## Band gap and effective electron mass of crystals that contain bromine

In this section we compare 11 crystals that contain bromine. With PBE in FLEUR MaX-R8.1, we calculate their band gap and effective electron mass, which the table lists. The calculations use crystal structures that we relax beforehand with PBEsol.

```
crystal,band gap (eV),electron mass (mₑ)
Tl2BrF (P4/mmm),1.33,0.4
TlBr (CsCl type),1.70,0.2
Cd2BrCl3 (P-6m2),1.10,0.2
CsInBrCl (P4mm),2.63,0.3
CsCdBr3 (P6_3/mmc),2.96,0.3
CaBr2 (Pnnm),4.59,0.8
CsBr (CsCl type),4.63,0.3
Ag3Br2Cl (P-6m2),0.66,0.2
LiAg3Br4 (Pm-3m),0.78,0.2
Li5BrCl4 (Immm),5.69,0.4
CuAgBr2 (P3m1),0.45,0.1
```

The effective electron mass and the band gap mostly rise together: a larger effective electron mass usually comes with a larger band gap. Tl2BrF does not follow this trend. Its effective electron mass is larger than that of CsCdBr3 (0.4 mₑ against 0.3 mₑ), but its band gap is smaller (1.33 eV against 2.96 eV). The 3 crystals that contain silver have a mean band gap of 0.63 eV, while the others average 3.08 eV. Of all the crystals here, Li5BrCl4 shows the largest band gap, at 5.69 eV, while CuAgBr2 shows the smallest band gap, at 0.45 eV.